Table of effective electron mass and band gap for crystals that contain sulfur

The effective electron mass and band gap of 7 crystals that contain sulfur were calculated with rev-vdW-DF2 in VASP and are tabulated below. Structures had previously been relaxed with r2SCAN. Mean atomic masses derive from the formulas, not from the calculations. Calculations of this kind do not show whether all of these crystals can be made, and some exist only on paper.

| crystal | structure | electron mass (mₑ) | mean atomic mass (u) | band gap (eV) |
|---|---|---|---|---|
| Zn2CdHgS4 | R3m | 0.091 | 71.50 | 0.54 |
| Cs2AlGaS4 | C2 | 0.346 | 61.35 | 3.09 |
| CsGaS2 | C2/c | 0.309 | 66.69 | 3.04 |
| CsAlS2 | C2/c | 0.322 | 56.00 | 3.33 |
| MgZn5Te5S | P3m1 | 0.139 | 85.11 | 0.55 |
| Zn2SeS | P3m1 | 0.134 | 60.45 | 1.41 |
| PbS | rock salt | 0.148 | 119.63 | 0.40 |

Of the crystals listed, Cs2AlGaS4 has the largest effective electron mass (0.346 mₑ) and Zn2CdHgS4 the smallest effective electron mass (0.091 mₑ). The band gap broadly follows the effective electron mass: crystals whose effective electron mass is larger mostly have a larger band gap. Although the effective electron mass of PbS is larger than that of Zn2SeS (0.148 mₑ against 0.134 mₑ), its band gap is smaller (0.40 eV against 1.41 eV). The effective electron mass averages 0.326 mₑ among the 3 crystals that contain caesium and 0.128 mₑ among the rest.